Results for point defects in crystals that contain magnesium: change in volume per atom, maximum gap near the Fermi level and distance to the site's neighbours

For 9 point defects in crystals that contain magnesium, the table gives the change in volume per atom, maximum gap near the Fermi level and distance to the site's neighbours as calculated with PBEsol in VASP.

<table>
<tr><th>crystal</th><th>crystal structure</th><th>defect</th><th>change in volume (%)</th><th>max. gap near the Fermi level (eV)</th><th>mean distance to neighbours (Å)</th></tr>
<tr><td>CaMg2Sb2</td><td>P-3m1</td><td>25% Ge</td><td>−3.81</td><td>0.476</td><td>2.9018</td></tr>
<tr><td>Mg2HgTe2Se</td><td>I-4m2</td><td>Bi-doped, cell of 30 atoms</td><td>2.38</td><td>1.074</td><td>3.0245</td></tr>
<tr><td>MgSO4</td><td>Pnma</td><td>6.25% N</td><td>1.66</td><td>4.394</td><td>1.5612</td></tr>
<tr><td>Mg3CdF8</td><td>C2/m</td><td>6.25% O</td><td>0.47</td><td>3.453</td><td>2.0752</td></tr>
<tr><td>MgZnO2</td><td>P3m1</td><td>Sn-doped, cell of 36 atoms</td><td>2.97</td><td>1.173</td><td>2.2117</td></tr>
<tr><td>MgZn2O3</td><td>I-4m2</td><td>Y-doped, cell of 30 atoms</td><td>3.75</td><td>1.336</td><td>2.1340</td></tr>
<tr><td>MgCd2Te3</td><td>Imm2</td><td>Zn-doped, cell of 30 atoms</td><td>−1.20</td><td>1.104</td><td>2.6489</td></tr>
<tr><td>Mg2TiO4</td><td>Imma</td><td>N-doped, cell of 28 atoms</td><td>1.03</td><td>1.145</td><td>2.0737</td></tr>
<tr><td>LiMgP</td><td>half-Heusler</td><td>Si-doped, cell of 48 atoms</td><td>0.83</td><td>1.120</td><td>2.6162</td></tr>
</table>

The maximum gap near the Fermi level ranges from 0.476 eV for CaMg2Sb2 with 25% Ge to 4.394 eV for MgSO4 with 6.25% N. In most cases, where the maximum gap near the Fermi level is larger, the distance to the site's neighbours is smaller. The tendency does not hold for Y-doped MgZn2O3 and N-doped Mg2TiO4. Although Y-doped MgZn2O3 has a larger maximum gap near the Fermi level (1.336 eV, compared with 1.145 eV), its distance to the site's neighbours is larger: 2.1340 Å against 2.0737 Å.